### Defect formation energy and maximum shift of a host atom of oxygen interstitials in crystals that contain nitrogen

The table below lists the defect formation energy and maximum shift of a host atom of 9 oxygen interstitials in crystals that contain nitrogen, calculated with PBE in the unnamed code.

| crystal | crystal structure | defect | defect formation energy (eV) | max. shift of a host atom (Å) |
|---|---|---|---|---|
| MoN | P6_3mc | O interstitial, cell of 33 atoms | 4.3 | 0.34 |
| NbVN2 | Pmm2 | O interstitial, cell of 33 atoms | 2.9 | 0.68 |
| TiNb3N4 | P-6m2 | O interstitial, cell of 33 atoms | 1.2 | 0.13 |
| AlGaIn2N4 | I-4 | O interstitial, cell of 33 atoms | 0.9 | 0.64 |
| NbN | WC type | O interstitial, −0.5% biaxial strain in the (0001) plane, cell of 37 atoms | 0.7 | 0.15 |
| TaNbCN | Pmm2 | O interstitial, cell of 33 atoms | 0.0 | 0.21 |
| TaAlN2O | Cc | O interstitial, cell of 41 atoms | -0.2 | 0.35 |
| WN | wurtzite | O interstitial, cell of 37 atoms | -1.0 | 1.70 |
| Ti2N | P4_2/mnm | O interstitial, cell of 25 atoms | -3.9 | 0.21 |

The maximum shift of a host atom and the defect formation energy show no clear relation in this table. Reading down the defect formation energy column, the highest value is that of the O interstitial in MoN, 4.3 eV, and the lowest value is that of the O interstitial in Ti2N, -3.9 eV. Only neutral defects are considered, and the reference for exchanged atoms is the pure elements.